**Calculated effective electron masses of crystals that contain lithium**

In the table, 8 crystals that contain lithium are listed together with their effective electron masses, obtained from PBE+D3(BJ) calculations performed in VASP. All structures were relaxed beforehand with PBE, and these geometries were kept for the present calculations. Mean atomic masses were derived from the formulas and are not outputs of the calculations.

```
crystal               mean atomic mass (u)  electron mass (mₑ)
NaLiS2 (P3m1)                         23.5                0.49
BaSrLi8B4O12 (Cmmm)                   19.8                0.62
Na2Li2Se3S (P3m1)                     41.1                0.28
Na4Li2CdCl8 (I4/mmm)                  33.5                0.51
Li2GeO3 (Cmc2_1)                      22.4                0.53
NaLi5CdCl8 (Immm)                     30.2                0.50
Li6CdCl8 (Fm-3m)                      29.2                0.49
NaLiSeS (P3m1)                        35.2                0.35
```

The mean atomic masses roughly run against the effective electron masses, with the lower mean atomic masses found mostly among the crystals of larger effective electron mass. Compare Na4Li2CdCl8 and NaLiS2: the effective electron mass is larger for Na4Li2CdCl8 (0.51 mₑ against 0.49 mₑ), whereas the mean atomic mass of Na4Li2CdCl8 is higher (33.5 u against 23.5 u). This does not follow the tendency.

Whether each of these crystals can be synthesised is not established by such calculations. Some are known only as hypothetical structures.